For 12 point defects in crystals that contain nitrogen, maximum atomic spin moment and gap between filled and empty levels were computed at the HSE06@PBE level with GPAW 26.7.0, as listed below. Geometry relaxation was done separately, with PBE.

```
crystal,crystal structure,defect,max. spin moment of an atom (μB),gap between filled and empty levels (eV)
Si3N4,P31c,"N interstitial, cell of 29 atoms",0.19,2.09
Ga3AlN4,P-43m,"Ga vacancy, cell of 31 atoms",0.23,0.91
Al2GaInN4,Pm,"N interstitial, cell of 33 atoms",0.24,1.75
Al6GaBN8,P-42m,"Al vacancy (site 3 of 3), cell of 31 atoms",0.17,1.82
BN,–,"Ge-doped, sheet, cell of 32 atoms",0.18,1.94
GaAlN2,P3m1,"Al interstitial, cell of 37 atoms",0.15,0.98
AlGa3InN5,Cm,"Ga vacancy (site 1 of 3), cell of 29 atoms",0.23,0.72
AlN,zinc blende,"Al vacancy, cell of 31 atoms",0.22,1.23
SiGe5N8,I-4,"N interstitial, cell of 29 atoms",0.18,1.47
AlBN2,P-4m2,"Pb-doped, cell of 32 atoms",0.12,1.07
Al5GaN6,Cm,5.56% C,0.18,0.92
NaAgN2O4,Cm,25% C,0.17,2.01
```

The maximum atomic spin moment ranges from 0.12 μB for Pb-doped AlBN2 to 0.24 μB for the N interstitial in Al2GaInN4. No clear relation between gap between filled and empty levels and maximum atomic spin moment appears in this table. The 3 crystals that contain boron have a mean maximum atomic spin moment of 0.16 μB, the others one of 0.20 μB.